# Crystals that contain oxygen: minimum direct gaps

For this table we took 10 crystals that contain oxygen and ran HSE06@PBE calculations in GPAW to get their minimum direct gaps. The geometries came from an earlier relaxation with PBE. We did not compute the mean atomic mass. We just read it off the chemical formula.

```
crystal     structure  mean atomic mass (u)  minimum direct gap (eV)
La3LuCl4O4       I4mm                  66.5                    6.557
ZrHfO4           Pban                  55.6                    6.318
MgZnSiGeO6         R3                  28.6                    5.263
SiGe2SnO8          C2                  35.0                    4.619
Li2NbAsO6         R-3                  27.8                    4.557
SiSbAsO7         P6_3                  33.7                    3.876
Al2SnPbO6        Imm2                  47.6                    3.184
Ca2ZnCdO4          Pm                  40.2                    2.976
K2Sn2O3          R-3m                  51.9                    1.889
Ca3SiO           Imma                  32.9                    0.807
```

Here mean atomic mass did not follow minimum direct gap in either direction in any clear way. Looking down the minimum direct gap column, La3LuCl4O4 came out on top with 6.557 eV, while Ca3SiO was at the other end with 0.807 eV.